Listed below are 15 crystals that contain arsenic together with their minimum direct gap, effective electron mass and effective hole mass. All values were obtained from GLLB-SC calculations performed in GPAW 26.7.0. The geometries used here were obtained from an earlier relaxation with PBEsol.

```
crystal     structure  minimum direct gap (eV)  electron mass (mₑ)  hole mass (mₑ)
Ga8SbAs6P        Pmm2                     0.85               0.050             0.1
AlInAs2           R3m                     1.35               0.075             0.2
Ga3InAs2P2       Pmm2                     1.30               0.076             0.2
Ga2In2AsP3       Pmm2                     1.29               0.088             0.2
Al2InAs3         Imm2                     2.10               0.104             0.3
AlIn2AsP2        Imm2                     2.06               0.112             0.2
Al3BAs4          Amm2                     0.83               0.146             0.2
Ga2AsP           P3m1                     1.59               0.176             0.2
Al4Sb3As           Cm                     1.74               0.302             0.2
B3AsP2           Pmm2                     1.76               0.306             0.3
Mg3AsH3         Pm-3m                     4.78               0.324             0.8
Ca3AsN          Pm-3m                     2.25               0.330             0.3
SrGa2As2       P2_1/c                     2.14               0.359             0.6
BaPb2As2O8         P1                     5.80               0.563             1.8
Ca5As3H      P6_3/mcm                     1.49               1.015             0.3
```

Values of the effective electron mass lie between 0.050 mₑ, for Ga8SbAs6P, and 1.015 mₑ, for Ca5As3H. As a tendency, the effective electron mass is larger for crystals whose effective hole mass is larger.

The tendency does not hold for Al2InAs3 and Al4Sb3As. Although the effective hole mass of Al2InAs3 is larger (0.3 mₑ compared with 0.2 mₑ), its effective electron mass, 0.104 mₑ, is smaller than that of Al4Sb3As, 0.302 mₑ. Separating the 5 crystals that contain indium from the others gives mean values of the effective electron mass of 0.091 mₑ and 0.357 mₑ, respectively.